Calculated formation energy and net spin moment per atom of crystals of space group P4mm that contain phosphorus

For 8 crystals of space group P4mm that contain phosphorus, the table lists formation energy and net spin moment per atom. These are calculated values, obtained with PBEsol in VASP.

| crystal | formation energy (eV/atom) | net moment per atom (μB) |
|---|---|---|
| Na4Mn4As3P | -0.39 | 0.000 |
| Li4Mn4As3P | -0.51 | 0.000 |
| Fe4AsP | -0.32 | 0.000 |
| Cr2Cu2AsP | -0.09 | 0.025 |
| CoPO3 | -0.66 | 0.039 |
| Fe2Cu2AsP | -0.07 | 0.043 |
| WMoP2O10 | -2.15 | 0.088 |
| Na2Mn2AsP | -0.37 | 0.482 |

There is no obvious link between the formation energy and the net spin moment per atom here.